Volume per atom, bulk modulus and band gap of crystals that contain chlorine

For 12 crystals that contain chlorine, the table gives the volume per atom, bulk modulus and band gap as calculated with AM05 in SIESTA. Whether each of these crystals can be made is not shown by calculations of this kind, and a few of them exist only on paper.

```
crystal	structure	volume per atom (Å³)	bulk modulus (GPa)	band gap (eV)
MgZr2N3Cl	P4/mmm	13.601	163.58	0.0
MgZr2As3Cl	P4/mmm	21.673	86.51	0.0
LiBiCl6	R-3	24.520	17.54	0.2
PbClF	P4/nmm	20.383	56.86	3.4
K4I3Cl	Pm-3m	42.817	11.09	4.3
NaCaLaCl6	P312	28.216	28.81	4.4
K2ICl	P4/mmm	39.735	12.18	4.4
K4ICl3	Pm-3m	36.285	13.59	4.7
KCl	rock salt	32.209	16.13	5.2
Na3Li2Cl5	C2/m	20.649	24.78	5.4
CaClF	P4/nmm	17.108	55.18	5.8
BaClF	P4/nmm	23.438	47.01	5.8
```

In most cases, a crystal with a higher bulk modulus has a smaller volume per atom. Compare MgZr2As3Cl with CaClF. The bulk modulus of MgZr2As3Cl is higher (86.51 GPa against 55.18 GPa), while its volume per atom is larger (21.673 Å³ against 17.108 Å³). The 4 crystals that contain potassium have a mean bulk modulus of 13.25 GPa. For the others, the mean is 60.03 GPa. At the top of the range of bulk modulus is MgZr2N3Cl with 163.58 GPa. At the bottom is K4I3Cl with 11.09 GPa.